## The distance to the site's neighbours and change in volume per atom of selenium-doped crystals that contain tellurium

Here we compare 10 selenium-doped crystals that contain tellurium by their distance to the site's neighbours and change in volume per atom. The values are not measured but calculated, with MACE-MPA-0 in MACE 0.3.16.

```
crystal     crystal structure                                                                defect  mean distance to neighbours (Å)  change in volume (%)
Pb2TeS                   R-3m  Se-doped, −1.5% biaxial strain in the (0001) plane, cell of 28 atoms                           3.0995                  0.40
Nb3Te                   Pm-3n                                            Se-doped, cell of 32 atoms                           2.9497                 −0.81
Zr5Te4                   I4/m                                            Se-doped, cell of 27 atoms                           2.8388                 −0.95
PdTe                NiAs type                                            Se-doped, cell of 32 atoms                           2.7698                 −0.95
Ga4SnSb2Te              I-42m                                            Se-doped, cell of 32 atoms                           2.6422                 −1.08
Bi2TeO2                I4/mmm                                            Se-doped, cell of 25 atoms                           3.7259                 −1.40
Cd2HgTe3                 P3m1                                            Se-doped, cell of 24 atoms                           2.7461                 −1.63
ZnTe                   P6_422                                            Se-doped, cell of 24 atoms                           2.5795                 −1.68
BeTe              zinc blende                                            Se-doped, cell of 32 atoms                           2.3469                 −1.70
Li2ZrTeO6                  R3                                            Se-doped, cell of 40 atoms                           1.8527                 −1.79
```

As a rule, though not always, the crystals whose change in volume per atom is larger are also those whose distance to the site's neighbours is larger. The tendency has exceptions. One is Se-doped Zr5Te4, which has a larger change in volume per atom than Se-doped Bi2TeO2 (−0.95 % against −1.40 %) but a distance to the site's neighbours of 2.8388 Å, smaller than the 3.7259 Å of Se-doped Bi2TeO2. No crystal in the table exceeds Se-doped Bi2TeO2 in distance to the site's neighbours, which reaches 3.7259 Å there, and none falls below Se-doped Li2ZrTeO6, at 1.8527 Å.